This table gives calculated values of volume per atom, band gap and formation energy for 13 crystals that contain potassium. The calculations were done with PBE in VASP.

| crystal | structure | volume per atom (Å³) | band gap (eV) | formation energy (eV/atom) |
|---|---|---|---|---|
| K2NaNb3O9 | P3m1 | 13.17 | 2.42 | -2.55 |
| KYZr2O6 | P4/mmm | 14.01 | 2.72 | -3.10 |
| K6ZnS4 | P6_3mc | 29.64 | 2.00 | -1.07 |
| K8SbP5 | Amm2 | 32.55 | 0.00 | -0.38 |
| KHg2 | Imma | 34.44 | 0.00 | -0.28 |
| KLiMoN2 | P-4m2 | 16.66 | 0.00 | -0.38 |
| KSbSe2 | P2/c | 34.64 | 1.13 | -0.71 |
| K3P | P6_3/mmc | 36.16 | 0.21 | -0.22 |
| K2PtSi2 | P-3m1 | 38.31 | 0.00 | -0.03 |
| KTlAg6Se4 | Cm | 24.77 | 0.39 | -0.30 |
| K4BiSbO5 | Amm2 | 22.97 | 0.00 | -1.35 |
| K2ScTa2O8 | P4/mmm | 16.21 | 0.00 | -2.31 |
| K2Au8Ge3Sn | Fmm2 | 23.16 | 0.00 | -0.15 |

The largest volume per atom in this table is that of K2PtSi2, 38.31 Å³, while the smallest is that of K2NaNb3O9, 13.17 Å³. There is a tendency here: the higher the formation energy, the larger the volume per atom. It does not hold for every pair. Not every pair follows this. The volume per atom of K2Au8Ge3Sn (23.16 Å³) is smaller than that of KSbSe2 (34.64 Å³), even though K2Au8Ge3Sn has a higher formation energy, -0.15 eV/atom against -0.71 eV/atom. We see this again for KLiMoN2 and K6ZnS4. Here KLiMoN2 has the higher formation energy, -0.38 eV/atom compared with -1.07 eV/atom for K6ZnS4. Even so, its volume per atom is smaller, at 16.66 Å³ as opposed to 29.64 Å³. Splitting the table in two is useful here: the 4 crystals that contain oxygen average 16.59 Å³ in volume per atom, and the others average 30.04 Å³.

Measured band gaps are usually larger than those calculated with PBE.